I ran PBE calculations in GPAW for 12 crystals that contain iron, and the table collects their net spin moment per atom and formation energy. The mean atomic mass is not a calculated result. It follows from the formula.

```
crystal              net moment per atom (μB)  mean atomic mass (u)  formation energy (eV/atom)
MnFe2CoB4 (Pm)                          0.546                    34                      -0.376
Fe4B3 (C2/c)                            0.947                    37                      -0.308
AlFe2BiO6 (R3)                          0.000                    44                      -1.553
Al4Fe2CoRh (P4/mmm)                     0.143                    48                      -0.566
Fe3Ru3S8 (R-3m)                         0.386                    52                      -0.308
Fe6Co (C2/m)                            2.295                    56                      -0.014
MnFe2Co (P4mm)                          1.984                    56                       0.011
FeAs (NiAs type)                        0.518                    65                      -0.115
FeCuPt2O4 (C2/m)                        0.140                    72                      -0.654
La2Ga4FeNi (Amm2)                       0.253                    84                      -0.522
FeAg3 (Cu3Au type)                      0.744                    95                       0.364
MnFeSn4 (I422)                          0.647                    98                       0.016
```

Of all entries, Fe6Co has the largest net spin moment per atom, at 2.295 μB, and AlFe2BiO6 has the smallest, at 0.000 μB. I see a general tendency for a larger net spin moment per atom to go with a higher formation energy. One exception is Fe6Co: its net spin moment per atom is larger than that of FeAg3 (2.295 μB against 0.744 μB), yet its formation energy is lower (-0.014 eV/atom against 0.364 eV/atom). A further case is Fe4B3 compared with MnFeSn4. Its net spin moment per atom is larger (0.947 μB versus 0.647 μB), and still the formation energy comes out lower for Fe4B3, at -0.308 eV/atom against 0.016 eV/atom for MnFeSn4. For the crystals that contain cobalt, 4 in all, the net spin moment per atom averages 1.242 μB. For the remaining ones it averages 0.454 μB.